Below are 11 crystals of space group Pm with their maximum zone-centre phonon frequency without LO shift, Poisson's ratio, minimum optical phonon frequency and density, all computed at the SevenNet-0 level using SevenNet.

| crystal | max. phonon at Γ, no LO shift (cm⁻¹) | Poisson's ratio | min. optical phonon at Γ (cm⁻¹) | density (g/cm³) |
|---|---|---|---|---|
| Fe3NiB4 | 706.75 | 0.35 | 136 | 7.1 |
| Si7SnC8 | 851.43 | 0.26 | 118 | 3.8 |
| GdY3Al4O12 | 699.67 | 0.28 | 104 | 5.7 |
| Co2NiPtSi4 | 377.21 | 0.36 | 97 | 7.9 |
| Ni3IrSi3Ge | 374.59 | 0.40 | 90 | 8.3 |
| Cu5PdSn2 | 193.06 | 0.42 | 71 | 9.3 |
| BaTiSO2 | 750.05 | 0.31 | 59 | 4.5 |
| Ga3In3SbAs5 | 211.55 | 0.32 | 42 | 5.2 |
| Zn4Te2SeS | 235.26 | 0.37 | 37 | 5.1 |
| Cu3Ag9Sn4 | 154.94 | 0.43 | 27 | 9.3 |
| Cd4Te2SeS | 225.59 | 0.38 | 26 | 5.3 |

The 3 crystals that contain sulfur have a mean density of 5.0 g/cm³, the others 7.1 g/cm³. As the Poisson's ratio rises, the density mostly rises too, though not in every case. Zn4Te2SeS runs against this trend: its Poisson's ratio is higher than that of GdY3Al4O12 (0.37 against 0.28), yet its density, at 5.1 g/cm³, is lower than the 5.7 g/cm³ of GdY3Al4O12. Likewise, the density of Cd4Te2SeS is lower than that of Fe3NiB4 (5.3 g/cm³ against 7.1 g/cm³), even though Cd4Te2SeS has the higher Poisson's ratio, 0.38 compared with 0.35.